What follows is a table of 6 crystals of four elements together with their band gaps. The values are not measured but calculated, using r2SCAN+D3(BJ) as implemented in GPAW. All structures had first been relaxed with HSE06+D3, and the present calculations were carried out on these relaxed structures. The mean atomic mass is listed alongside the calculated values, although it follows simply from the composition given by the formula.

```
crystal      structure  mean atomic mass (u)  band gap (eV)
Mg2In2Te2S3      P-3m1                 69.96            1.6
TeH4CN2         P2_1/c                 21.46            3.5
Mg2Ga2Te2S3      P-3m1                 59.94            1.7
H4CSN2          P2_1/c                  9.51            4.7
H4SeCN2       P2_12_12                 15.38            3.2
Mg2Al2Te2S3      P-3m1                 50.44            2.7
```

Of the crystals listed, H4CSN2 has the largest band gap, 4.7 eV, and Mg2In2Te2S3 the smallest, at 1.6 eV. A tendency can be seen between the two properties, in that a larger band gap usually comes with a lower mean atomic mass. A departure from this tendency is seen for TeH4CN2 and H4SeCN2. Of the two, TeH4CN2 has the larger band gap, 3.5 eV compared with 3.2 eV, whereas its mean atomic mass, 21.46 u, is higher than the 15.38 u of H4SeCN2. Among the 3 crystals that contain carbon, the band gap is 3.8 eV on average, while the remaining crystals give a mean of 2.0 eV. The series Mg2Al2Te2S3 2.7 eV, Mg2Ga2Te2S3 1.7 eV, Mg2In2Te2S3 1.6 eV differs only in one element, taken from successively lower rows of the same group, and the band gap drops at every step.